## Current results on band gaps for crystals of space group Cm that contain arsenic

The table below lists the band gaps I have calculated so far for 14 crystals of space group Cm that contain arsenic, using r2SCAN+rVV10 in VASP. Before these calculations, the structures had been relaxed with PBEsol. Mean atomic masses follow from the formulas alone. They are not output of the calculations. Calculations of this kind do not show whether all of these crystals can be made, and some of them exist only on paper.

```
crystal       mean atomic mass (u)  band gap (eV)
Ga5As2P3                     59.14           1.64
Al4Sb2AsP                    57.17           1.13
GaIn4Sb3As2                 104.41           0.00
In5As2P3                     81.69           0.65
AlGa2InSb3As                 90.18           0.28
Ga4Sb2AsP                    78.54           0.59
AlIn4As5                     86.09           0.38
Al2Ga2Sb3As                  79.20           0.76
GaInAs2                      83.60           0.31
Ga3InAs4                     77.96           0.39
TaReAs3                     118.39           0.00
In4BSb3As2                   98.52           0.00
AlGa2InAs4                   72.62           0.85
Ga5Sb4As                     91.06           0.38
```

I see a general tendency for a larger band gap to go with a lower mean atomic mass. I note an exception in In5As2P3 compared with Ga3InAs4: its band gap is larger (0.65 eV versus 0.39 eV), while its mean atomic mass is higher (81.69 u versus 77.96 u). The 4 crystals that contain phosphorus have a mean band gap of 1.00 eV, while the others average 0.34 eV.